Values of maximum zone-centre phonon frequency without LO shift and basal-plane product of resistivity and mean free path for crystals of four elements

For 6 crystals of four elements, the table gives the maximum zone-centre phonon frequency without LO shift and basal-plane product of resistivity and mean free path as calculated with r2SCAN in the unnamed code.

```
crystal    structure  max. phonon at Γ, no LO shift (cm⁻¹)  basal-plane product of resistivity and mean free path (×10⁻¹⁶ Ω m²)
TaWSi2Ge2       P4mm                                359.65                                                               17.067
HfPdRuSi2      I-4m2                                555.28                                                               16.471
TaWMoP3         P3m1                                428.39                                                               14.614
Nb2VCN2        P-6m2                                675.82                                                               10.710
NbVCS            R3m                                651.51                                                                8.939
TaVMoC2          R3m                                666.77                                                                8.507
```

In the table, the highest maximum zone-centre phonon frequency without LO shift belongs to Nb2VCN2 (675.82 cm⁻¹) and the lowest maximum zone-centre phonon frequency without LO shift to TaWSi2Ge2 (359.65 cm⁻¹). Crystals with a higher maximum zone-centre phonon frequency without LO shift tend to have a smaller basal-plane product of resistivity and mean free path. An exception is HfPdRuSi2: its maximum zone-centre phonon frequency without LO shift is higher than that of TaWMoP3 (555.28 cm⁻¹ against 428.39 cm⁻¹), yet its basal-plane product of resistivity and mean free path is larger (16.471 ×10⁻¹⁶ Ω m² against 14.614 ×10⁻¹⁶ Ω m²). For the 3 crystals that contain vanadium, the maximum zone-centre phonon frequency without LO shift averages 664.70 cm⁻¹. The remaining crystals average 447.77 cm⁻¹.